Calculated density and density of states near the Fermi level of crystals of space group P6_3/mmc

The table below lists the density and density of states near the Fermi level of 14 crystals of space group P6_3/mmc, all calculated with PBEsol in GPAW.

| crystal | density (g/cm³) | DOS within 0.2 eV of the Fermi level (states/eV per atom) |
|---|---|---|
| YS | 4.054 | 0.7 |
| CuSiB | 4.839 | 0.2 |
| BaCoO3 | 6.295 | 0.5 |
| ScHfSi | 7.736 | 1.0 |
| In3Cu | 7.820 | 0.4 |
| CrCoGe | 8.539 | 1.0 |
| ZrNi3 | 8.799 | 0.3 |
| ZrNi2Sb | 8.875 | 0.7 |
| TaV2C2 | 8.976 | 0.8 |
| InNi2 | 9.579 | 0.7 |
| Pd2Si | 9.589 | 0.5 |
| Ag | 10.748 | 0.3 |
| Tl3Pb | 11.893 | 0.5 |
| W2GeC | 14.278 | 0.5 |

Among the entries, W2GeC has the highest density at 14.278 g/cm³, while YS has the lowest, at 4.054 g/cm³. No evident connection between the density and the density of states near the Fermi level emerges from these data. Similar densities, 8.799 g/cm³ for ZrNi3 and 8.875 g/cm³ for ZrNi2Sb, go here with distinctly different densities of states near the Fermi level, 0.3 states/eV per atom and 0.7 states/eV per atom.